### Density of states near the Fermi level and elastic constant C33 for a set of crystals that contain nitrogen

Here we collect calculated values of the density of states near the Fermi level and elastic constant C33 for 8 crystals that contain nitrogen. Every value comes from PBEsol calculations run in VASP.

```
crystal	DOS within 0.2 eV of the Fermi level (states/eV per atom)	C33 (GPa)
TaNb2CN2 (P-6m2)	0.399	820
TiWN (I4_1md)	0.559	358
HgNO3 (R3m)	0.231	27
Li5HfAs2N (P4/mmm)	0.105	230
HfRuN2 (P4/mmm)	0.718	642
Hf2TeN2 (P-3m1)	0.123	243
NbN (WC type)	0.118	811
Pt2IN (P-4m2)	0.441	219
```

Across the table, the elastic constant C33 does not follow the density of states near the Fermi level in any clear way. The density of states near the Fermi level ranges from 0.105 states/eV per atom for Li5HfAs2N up to 0.718 states/eV per atom for HfRuN2.